# A table of bulk modulus, Young's modulus and longitudinal speed of sound for crystals that contain cobalt

The table below lists the bulk modulus, Young's modulus and longitudinal speed of sound of 18 crystals that contain cobalt, all calculated with EAM in LAMMPS.

```
crystal	structure	bulk modulus (GPa)	Young's modulus (GPa)	longitudinal speed of sound (km/s)
Co2NiPt5	I4/mmm	252.1	197.2	4.4
Co2PdPt	C2/m	223.8	182.4	4.8
FeCoPt	Imm2	194.2	129.8	4.3
CoMo3	Immm	184.2	233.9	5.6
Fe3Co2	I4/mmm	183.8	188.8	5.8
Co4NiCu	Cm	172.2	177.9	5.4
Co3NiCu	R3m	163.2	175.1	5.3
CoNi4Pd5	P-6m2	156.7	129.0	4.6
Co2NiCu2	Immm	156.2	176.0	5.3
CoNiCu	C2/m	154.8	183.2	5.3
CoNi2Pd	P3m1	152.1	148.5	4.8
CoNiCu2	I-4m2	145.7	176.6	5.1
Fe2CoNi	R3m	139.5	122.3	4.9
TaCo3Ni3Mo	Pm	134.3	121.6	4.2
CoCu5	P4/mmm	133.1	137.7	4.8
CoCu2	I4/mmm	128.6	147.8	4.8
CoCu2Ag	C2/m	125.3	82.3	4.2
CoCuAg2	P4mm	124.1	109.7	4.3
```

Looking down the Young's modulus column, the largest value belongs to CoMo3 (233.9 GPa) and the smallest to CoCu2Ag (82.3 GPa). A higher bulk modulus mostly goes with a higher Young's modulus here, although the trend is not strict. Not all crystals follow this pattern. The bulk modulus is higher for FeCoPt (194.2 GPa) than for CoNiCu (154.8 GPa), whereas the Young's modulus of FeCoPt (129.8 GPa) is lower than that of CoNiCu (183.2 GPa).